This page gives calculated c-axis phonon-limited electron mobility at 300 K, minimum optical phonon frequency and basal-plane phonon-limited hole mobility at 300 K for 6 crystals of space group I-4m2. The calculations were done in VASP at the r2SCAN level. For the mobility, the bands were fitted to HSE06 in VASP, and the electron–phonon couplings come from a GGA in Quantum ESPRESSO.

```
crystal   c-axis phonon-limited electron mobility at 300 K (cm²/(V s))  min. optical phonon at Γ (cm⁻¹)  basal-plane phonon-limited hole mobility at 300 K (cm²/(V s))
Al2InP3                                                            489                               91                                                            179
Al3SbAs2                                                           259                               80                                                            682
Al2InAs3                                                          3235                               69                                                            319
Al2GaSb3                                                          3177                               63                                                            597
In3AsP2                                                           6095                               58                                                            224
Al2InSb3                                                          4110                               51                                                            578
```

There is a rough trend that the minimum optical phonon frequency is lower where the c-axis phonon-limited electron mobility at 300 K is higher. Al2InP3 and Al3SbAs2 do not follow this. The c-axis phonon-limited electron mobility at 300 K of Al2InP3 is higher (489 cm²/(V s) versus 259 cm²/(V s)), but its minimum optical phonon frequency of 91 cm⁻¹ is higher than the 80 cm⁻¹ of Al3SbAs2. In the series Al2InP3 91 cm⁻¹, Al2InAs3 69 cm⁻¹, Al2InSb3 51 cm⁻¹, only one element changes, moving down a group, and the minimum optical phonon frequency goes down every time.